Band gaps for a set of crystals that contain oxygen

GPAW calculations with r2SCAN gave the band gaps of the 10 crystals that contain oxygen in the table. The mean atomic mass follows directly from each formula and is not an output of the calculations.

| crystal | structure | band gap (eV) | mean atomic mass (u) |
|---|---|---|---|
| Sr2PbO3 | Immm | 0.00 | 71.7 |
| Hf3NbO8 | Pm-3m | 0.00 | 63.0 |
| W3MoO12 | Cm | 1.51 | 52.5 |
| WSiSn2O8 | R3m | 2.32 | 48.1 |
| InP3O9 | Cc | 5.50 | 27.1 |
| CrW2MoO12 | Imm2 | 0.37 | 44.2 |
| SnSiO4 | R-3m | 3.58 | 35.1 |
| TiGe3O8 | C2/m | 2.21 | 32.8 |
| HfSn3O8 | Pmmm | 2.39 | 55.2 |
| Cs2O | Pnnm | 1.35 | 93.9 |

Crystals with a larger band gap tend to have a lower mean atomic mass. An exception: HfSn3O8 has a larger band gap than CrW2MoO12 (2.39 eV against 0.37 eV), yet its mean atomic mass is higher (55.2 u against 44.2 u).